A table of Young's modulus, bulk modulus and density for crystals of space group R-3

The values in the table below are the Young's modulus, bulk modulus and density of 11 crystals of space group R-3, calculated with MACE-MPA-0 using MACE 0.3.16.

```
crystal     Young's modulus (GPa)  bulk modulus (GPa)  density (g/cm³)
SiSn3O8                     293.1               233.3             6.84
MgSiO3                      290.9               191.5             3.69
La2ScAlO6                   183.9               173.6             6.04
ScAlGa2O6                   229.7               162.2             4.85
ZnGeO3                      128.3               161.5             5.98
Ag2ReMoO6                   157.6               150.3             8.03
MgZrO3                      177.2               139.5             4.50
Na2NbOsO6                   138.1               135.8             5.90
AlGaS3                       62.7                88.6             3.51
Mg3FeS8                     104.1                69.5             3.01
CaLi2Si2O6                   34.1                35.9             2.26
```

The density follows the bulk modulus fairly well, in the sense that crystals whose bulk modulus is higher mostly have a higher density too. Not every pair fits, though. MgSiO3 has a bulk modulus of 191.5 GPa and Ag2ReMoO6 one of 150.3 GPa, so MgSiO3 is the one with the higher bulk modulus, and still its density of 3.69 g/cm³ is lower than the 8.03 g/cm³ of Ag2ReMoO6.